The lattice parameter a and elastic constant C11 given here for 14 crystals of the Cu3Au type that contain aluminium were obtained by calculation, with PET-OMat-S as the method and UPET as the code.

| crystal | a (Å) | C11 (GPa) |
|---|---|---|
| MnAl3 | 3.8682 | 174 |
| AlMo3 | 3.9556 | 228 |
| Al3Rh | 3.8720 | 208 |
| YAl3 | 4.2643 | 146 |
| La3Al | 4.9779 | 51 |
| AlPt3 | 3.9180 | 286 |
| AlNi3 | 3.5547 | 246 |
| TiAl3 | 3.9791 | 172 |
| LiAl3 | 4.0210 | 99 |
| ScAl3 | 4.1051 | 168 |
| LuAl3 | 4.2062 | 162 |
| Mg3Al | 4.3809 | 56 |
| ZrAl3 | 4.1089 | 173 |
| Al3Co | 3.7874 | 210 |

- In general, a higher elastic constant C11 goes along with a smaller lattice parameter a in these crystals, with some exceptions.
- A counterexample appears with AlMo3 and MnAl3: with 228 GPa against 174 GPa, AlMo3 has the higher elastic constant C11, and still its lattice parameter a is larger, at 3.9556 Å compared with 3.8682 Å.
- Another case that does not follow the tendency involves AlPt3 and Al3Co. The elastic constant C11 of AlPt3 is higher (286 GPa against 210 GPa), but its lattice parameter a of 3.9180 Å is larger than that of Al3Co, which is 3.7874 Å.
- Of the crystals in the table, AlPt3 has the highest elastic constant C11, at 286 GPa, and La3Al the lowest elastic constant C11, at 51 GPa.